## Density, band gap and volume per atom of crystals that contain tin

Calculations with r2SCAN+D3(BJ) in VASP give the density, band gap and volume per atom of the 10 crystals that contain tin listed in the table below. One column stands apart: the mean atomic mass is fixed by the formula and is not a result of the calculations.

```
crystal                    mean atomic mass (u)  density (g/cm³)  band gap (eV)  volume per atom (Å³)
Ba2SnO4 (I4/mmm)                          65.34              6.7           3.50                  16.3
ZnSnO2 (Pm)                               54.02              6.1           0.25                  14.7
CuSnO2 (P4mm)                             53.56              5.6           0.00                  15.8
SrSnO3 (cubic perovskite)                 50.87              6.3           2.22                  13.3
Ge5Sn3 (Pm)                               89.91              5.5           0.00                  26.9
Sn3Se4S2 (R3)                             81.79              5.4           1.15                  25.2
SnPbP2 (P3m1)                             96.96              5.3           0.85                  30.5
Ti2Sn3Se10 (C2/m)                         82.77              5.6           0.00                  24.7
Sn2Se3S (Pc)                              84.40              5.5           1.03                  25.5
HfSnSe3S (Pm)                             94.36              6.2           0.00                  25.3
```

Of all the crystals in the table, SnPbP2 has the largest volume per atom, 30.5 Å³, and SrSnO3 the smallest, 13.3 Å³. The mean atomic mass tends to follow the volume per atom. Crystals whose volume per atom is larger mostly show a higher mean atomic mass, though not in every case. Compare CuSnO2 with ZnSnO2. The volume per atom is 15.8 Å³ for CuSnO2 and 14.7 Å³ for ZnSnO2, so that of CuSnO2 is larger. Even so, the mean atomic mass of CuSnO2, 53.56 u, is lower than that of ZnSnO2, 54.02 u. If we separate the 4 crystals that contain oxygen from the rest, the mean volume per atom is 15.0 Å³ in the first group and 26.4 Å³ in the second.